# Calculated outward shift of the neighbours and maximum shift of a host atom of point defects in crystals that contain platinum

The outward shift of the neighbours and maximum shift of a host atom given here for 7 point defects in crystals that contain platinum are calculated values (PBEsol, GPAW).

```
crystal	crystal structure	defect	mean outward shift of neighbours (Å)	max. shift of a host atom (Å)
Al6CuPt2	P-3m1	Cu vacancy, cell of 35 atoms	-0.024	0.037
YPt3	Cu3Au type	Pt-on-Y antisite, cell of 32 atoms	-0.059	0.059
PdPtS4	–	S-on-Pd antisite, sheet, cell of 36 atoms	0.041	0.063
Sr2AgPtAs2	P-6m2	Pt vacancy, cell of 23 atoms	0.089	0.089
NiPtF6	R-3	Pt-on-Ni antisite, cell of 32 atoms	0.055	0.131
PtSeS	–	Se vacancy, sheet, cell of 35 atoms	-0.045	0.134
Cs2PtF6	Fm-3m	F vacancy, cell of 35 atoms	-0.127	0.159
```

With 0.089 Å, the outward shift of the neighbours of the Pt vacancy in Sr2AgPtAs2 is the largest in the set. With -0.127 Å, that of the F vacancy in Cs2PtF6 is the smallest. The outward shift of the neighbours and the maximum shift of a host atom show no systematic relation here.